## Calculated defect formation energy, density of states near the Fermi level, maximum shift of a host atom and outward shift of the neighbours for copper vacancies

We calculated the defect formation energy, density of states near the Fermi level, maximum shift of a host atom and outward shift of the neighbours of 10 copper vacancies. The method was PBEsol. The program was the unnamed code. The results are collected in the table below.

```
crystal      crystal structure                                                      defect  defect formation energy (eV)  DOS within 0.4 eV of the Fermi level (states/eV per atom)  max. shift of a host atom (Å)  mean outward shift of neighbours (Å)
La4Cu3Bi8                P-4m2                  Cu vacancy (site 1 of 3), cell of 29 atoms                         -0.03                                                        0.5                          0.083                                  -0.1
Cu5AgSn2                  Pmm2                  Cu vacancy (site 3 of 3), cell of 31 atoms                          0.22                                                        0.3                          0.311                                   0.0
In4CuAg                   I422                                Cu vacancy, cell of 23 atoms                          0.32                                                        0.4                          0.083                                   0.0
Ni2CuAg3Sn2               Amm2                                Cu vacancy, cell of 31 atoms                          0.40                                                        0.5                          0.232                                   0.0
Cu2AuPd6Sn3               Pmmm                                Cu vacancy, cell of 23 atoms                          0.48                                                        0.4                          0.113                                   0.0
Al2Cu                     Cmcm                                Cu vacancy, cell of 35 atoms                          0.65                                                        0.3                          0.056                                   0.0
Hf2CoCu                 P4/mmm                                Cu vacancy, cell of 31 atoms                          0.95                                                        0.9                          0.062                                  -0.1
Al4CuIr                   I422                                Cu vacancy, cell of 23 atoms                          1.13                                                        0.4                          0.044                                   0.0
Al2Ni3Cu3                P-4m2  Cu vacancy (next to 4 Al, 2 Cu and 6 Ni), cell of 31 atoms                          1.33                                                        0.4                          0.051                                   0.0
Ni2Cu7                   P-31m       Cu vacancy (next to 10 Cu and 2 Ni), cell of 26 atoms                          1.35                                                        0.6                          0.039                                   0.0
```

There is a tendency in the table. Crystals with a higher defect formation energy generally show a smaller maximum shift of a host atom. It holds for most crystals, but not necessarily for all. Be careful with this trend. For the Cu vacancy in Ni2CuAg3Sn2, the defect formation energy is 0.40 eV and the maximum shift of a host atom is 0.232 Å. For the Cu vacancy in La4Cu3Bi8, the defect formation energy is -0.03 eV and the maximum shift of a host atom is 0.083 Å. Here the higher defect formation energy comes with a maximum shift of a host atom that is larger.

Now split the table into two groups. 3 crystals contain tin. Their mean maximum shift of a host atom is 0.219 Å. The remaining crystals have a mean maximum shift of a host atom of 0.060 Å. Let us start with the maximum shift of a host atom. The Cu vacancy in Cu5AgSn2 has the largest maximum shift of a host atom in the table, at 0.311 Å. The Cu vacancy in Ni2Cu7 has the smallest, at 0.039 Å. Two points about the defects. They carry no charge. Their energies are for atoms exchanged with the pure elements.